For 8 crystals of space group P31m that contain nitrogen, the band gap and lattice parameter a were calculated with PBE using VASP. The results are given below.

| crystal | band gap (eV) | a (Å) |
|---|---|---|
| TaVN2 | 0.00 | 5.101 |
| ScAl2Ga3N6 | 2.60 | 5.630 |
| HfAlN | 0.00 | 5.307 |
| Al6P5N | 1.54 | 6.494 |
| ZrAlN | 0.00 | 5.304 |
| TiAlN | 0.00 | 5.072 |
| Ta3Nb2VN6 | 0.00 | 5.187 |
| Zr3HfNb2C3N3 | 0.00 | 5.492 |

As a rule, though with exceptions, the crystals with a larger band gap also have a larger lattice parameter a. ScAl2Ga3N6 and Al6P5N run against this tendency: ScAl2Ga3N6 has the larger band gap (2.60 eV against 1.54 eV), yet its lattice parameter a is smaller (5.630 Å against 6.494 Å).